Calculated degree of spin polarisation near the Fermi level, mean nearest-neighbour distance and net spin moment per atom of crystals that contain copper

The table lists the degree of spin polarisation near the Fermi level, mean nearest-neighbour distance and net spin moment per atom of 7 crystals that contain copper. All values were calculated with PBE in VASP 6.6.1.

| crystal | degree of spin polarisation (%) | mean nearest-neighbour distance (Å) | net moment per atom (μB) |
|---|---|---|---|
| HfCdCu2O4 (P-3m1) | 9 | 1.91 | 0.0 |
| Ti4CoNiCu2 (P4mm) | 18 | 2.56 | 0.1 |
| In2CoNiCu2 (P-6m2) | 26 | 2.57 | 0.1 |
| YCoCu (Imma) | 29 | 2.70 | 0.2 |
| MnCu3 (Cu3Au type) | 58 | 2.62 | 1.0 |
| Co3Cu3Sn2 (R3m) | 61 | 2.59 | 0.4 |
| CuSnF6 (R-3) | 100 | 2.01 | 0.1 |

- The net spin moment per atom tends to follow the mean nearest-neighbour distance. It is mostly larger where the mean nearest-neighbour distance is larger.
- YCoCu is an exception. Its mean nearest-neighbour distance is larger than that of MnCu3, 2.70 Å against 2.62 Å. Yet its net spin moment per atom is smaller, 0.2 μB against 1.0 μB.
- The mean nearest-neighbour distance ranges from 1.91 Å for HfCdCu2O4 to 2.70 Å for YCoCu.